**Computed elastic constant C13, Poisson's ratio and maximum zone-centre phonon frequency without LO shift, crystals of space group P3m1**

We calculate the elastic constant C13, Poisson's ratio and maximum zone-centre phonon frequency without LO shift of 7 crystals of space group P3m1 with PBEsol, using Quantum ESPRESSO 7.5, and collect the results in the table below.

<table>
<tr><th>crystal</th><th>C13 (GPa)</th><th>Poisson's ratio</th><th>max. phonon at Γ, no LO shift (cm⁻¹)</th></tr>
<tr><td>InB2AsP2</td><td>84.0</td><td>0.3058</td><td>709</td></tr>
<tr><td>CsRbSnF6</td><td>14.7</td><td>0.3011</td><td>538</td></tr>
<tr><td>Si3Sn</td><td>32.4</td><td>0.2618</td><td>460</td></tr>
<tr><td>AlIn2AsP2</td><td>38.4</td><td>0.2867</td><td>423</td></tr>
<tr><td>Al2GaSb3</td><td>27.4</td><td>0.2632</td><td>323</td></tr>
<tr><td>InAlSb2</td><td>25.2</td><td>0.2859</td><td>305</td></tr>
<tr><td>ZnCd3Te4</td><td>28.9</td><td>0.3435</td><td>182</td></tr>
</table>

Sorting by Poisson's ratio does not bring the elastic constant C13 values into any clear order. On average, the Poisson's ratio comes to 0.2786 for the 3 crystals that contain aluminium and to 0.3030 for the rest. For Poisson's ratio, the values run between 0.2618 for Si3Sn and 0.3435 for ZnCd3Te4.